Calculations with LDA in GPAW gave the minimum direct gaps shown here. The table contains 11 crystals of space group Cm. A prior relaxation with r2SCAN provided the structures for these calculations. The mean atomic mass follows directly from the formula of each crystal.

```
crystal	mean atomic mass (u)	minimum direct gap (eV)
YScGa4N6	41	2.77
Si4Ge5Sn	59	0.52
Al2Ga2AsP3	45	1.43
Al5InN6	28	2.69
Pb2Sb2Te3S2	123	0.42
Sn8Pb2Te5Se5	120	0.18
AlGa3B2N6	28	2.92
Ta3NbN4O4	63	2.13
Al3Ga2P5	38	1.95
Sn2Sb2Te3S2	103	0.32
Ge2Sb2Te3S2	93	0.29
```

As a rule, a higher mean atomic mass comes with a smaller minimum direct gap. The trend is clear but not strict. Against the trend, the minimum direct gap of Pb2Sb2Te3S2 is larger than that of Ge2Sb2Te3S2, at 0.42 eV against 0.29 eV. This holds although the mean atomic mass of Pb2Sb2Te3S2 is higher, at 123 u against 93 u. Among these crystals, the minimum direct gap is largest for AlGa3B2N6 (2.92 eV). It is smallest for Sn8Pb2Te5Se5 (0.18 eV).